**Calculated Debye temperature, Young's modulus and Poisson's ratio of crystals that contain palladium**

This table collects the calculated Debye temperature, Young's modulus and Poisson's ratio of 17 crystals that contain palladium. All values come from PET-OMat-S calculations carried out in UPET.

| crystal | elastic Debye temperature (K) | Young's modulus (GPa) | Poisson's ratio |
|---|---|---|---|
| Zr2ZnPd (P4/mmm) | 231 | 72 | 0.3945 |
| CuAgPdSn (Pmmm) | 231 | 84 | 0.3719 |
| CuPdSn (I4/mmm) | 250 | 93 | 0.3495 |
| ZrPd7As2 (I4/mmm) | 259 | 104 | 0.3742 |
| CoPdRuSi6 (P3m1) | 374 | 111 | 0.3731 |
| Pd3PtIr2Ge3 (Pm) | 239 | 116 | 0.3910 |
| InPd6Sn (Fm-3m) | 268 | 124 | 0.3543 |
| Fe3CoPd3 (Cm) | 308 | 124 | 0.3512 |
| ZnPdO2 (R-3m) | 390 | 135 | 0.3318 |
| TaNb2PdSi4 (Pm) | 348 | 142 | 0.3557 |
| NiPd2Sn (P4/mmm) | 315 | 154 | 0.3290 |
| BePd (CsCl type) | 400 | 164 | 0.3403 |
| Fe3Pd4Pt (Pmmm) | 335 | 177 | 0.2925 |
| CoNiPd (P3m1) | 411 | 213 | 0.3055 |
| FePdRh2 (P4mm) | 387 | 222 | 0.2829 |
| PdRh3 (Cu3Au type) | 402 | 269 | 0.2967 |
| PdIr (P4/mmm) | 358 | 304 | 0.2973 |

The Young's moduli and Poisson's ratios broadly run in opposite directions: crystals with a higher Young's modulus mostly show a lower Poisson's ratio. The tendency does not hold for Pd3PtIr2Ge3 and CuAgPdSn. Here the crystal with the higher Young's modulus, Pd3PtIr2Ge3 (116 GPa against 84 GPa), has the higher Poisson's ratio (0.3910 against 0.3719). The highest Young's modulus in the table belongs to PdIr, at 304 GPa, and the lowest to Zr2ZnPd, at 72 GPa. Not all of the crystals considered here are necessarily obtainable in practice, as calculations of this kind cannot show that. Some are purely hypothetical.